Computed maximum shift of a host atom and outward shift of the neighbours for sulfur vacancies in crystals that contain sulfur

Below are 10 sulfur vacancies in crystals that contain sulfur with their maximum shift of a host atom and outward shift of the neighbours. We computed them with PET-OMat-S, using UPET.

```
crystal  crystal structure                                            defect  max. shift of a host atom (Å)  mean outward shift of neighbours (Å)
Pt4SeS7                  –  S vacancy (site 3 of 3), sheet, cell of 35 atoms                          0.052                                   0.0
WS2                      –                S vacancy, sheet, cell of 35 atoms                          0.079                                   0.0
MoSBr                F-43m                       S vacancy, cell of 23 atoms                          0.108                                  −0.1
TiSn3S8               R-3m        S vacancy (next to 3 Sn), cell of 23 atoms                          0.440                                   0.1
Ga4Se3S                  –                S vacancy, sheet, cell of 31 atoms                          0.450                                  −0.2
SiS2                 I-42d                       S vacancy, cell of 23 atoms                          0.517                                  −0.4
Zn3SeS2               P3m1         S vacancy (site 1 of 2), cell of 23 atoms                          0.598                                  −0.2
CdZnS2               P-4m2                       S vacancy, cell of 31 atoms                          0.646                                  −0.1
Zn2TeS               P-4m2                       S vacancy, cell of 31 atoms                          0.744                                   0.1
Zn2SeS                P3m1         S vacancy (site 2 of 2), cell of 31 atoms                          0.779                                  −0.1
```

There is no clear trend between maximum shift of a host atom and outward shift of the neighbours among these crystals. The 4 crystals that contain zinc have a mean maximum shift of a host atom of 0.692 Å. For the others, the mean is 0.274 Å.